Calculated band gap and effective electron mass of crystals that contain oxygen

This table collects the band gap and effective electron mass of 6 crystals that contain oxygen. Each value was calculated in VASP 6.6.1 with r2SCAN. All calculations start from structures relaxed beforehand with PBEsol.

| crystal | band gap (eV) | electron mass (mₑ) |
|---|---|---|
| Al3InO6 (R3) | 4.432 | 0.39 |
| BaCaZrHfO6 (Pmmm) | 3.976 | 0.50 |
| LaYGa2O6 (P4/mmm) | 3.573 | 0.55 |
| LaSO (Cmce) | 1.797 | 0.66 |
| TiO2 (P3_221) | 3.890 | 1.20 |
| NaLi2N3O6 (Imm2) | 2.475 | 3.60 |

A crystal with a larger band gap usually has a smaller effective electron mass, with some exceptions. The comparison of TiO2 with LaYGa2O6 departs from the trend: the band gap is 3.890 eV for TiO2 and 3.573 eV for LaYGa2O6, but the effective electron mass is 1.20 mₑ and 0.55 mₑ, so TiO2 has the larger value. The largest band gap in the table belongs to Al3InO6 (4.432 eV), the smallest to LaSO (1.797 eV).

Whether each of these crystals can actually be made is not established by such calculations. Some are known only on paper.